## Table of volume per atom and density for crystals of two elements

For 12 crystals of two elements, the volume per atom and density were calculated at the MS2 level using GPAW 26.7.0. The results are collected in the following table.

```
crystal    structure  volume per atom (Å³)  density (g/cm³)
YAs        CsCl type                 22.48              6.1
CaSe       rock salt                 26.16              3.8
AgBr       rock salt                 23.93              6.5
SiGe       NiAs type                 17.53              4.8
TiRu       CsCl type                 14.37              8.6
CdSe     zinc blende                 28.49              5.6
YSb        CsCl type                 26.69              6.6
YBi        CsCl type                 28.52              8.7
CuPd       CsCl type                 13.04             10.8
TlBr       CsCl type                 30.91              7.6
TaAs         WC type                 17.01             12.5
Si3N4          Fd-3m                  8.32              4.0
```

The largest volume per atom in the table belongs to TlBr, with 30.91 Å³. The smallest belongs to Si3N4, with 8.32 Å³. Knowing the density of a crystal in this table says little about its volume per atom. To obtain the density in g/cm³, divide the mean atomic mass in u by the volume per atom in Å³ and multiply by 1.6605. Compare TiRu and YBi. Their densities are close (8.6 g/cm³ and 8.7 g/cm³), while their volumes per atom are not (14.37 Å³ and 28.52 Å³). Consider YAs 22.48 Å³, YSb 26.69 Å³, YBi 28.52 Å³. Only one element is exchanged, each time for the next one down the group, and the volume per atom rises every time.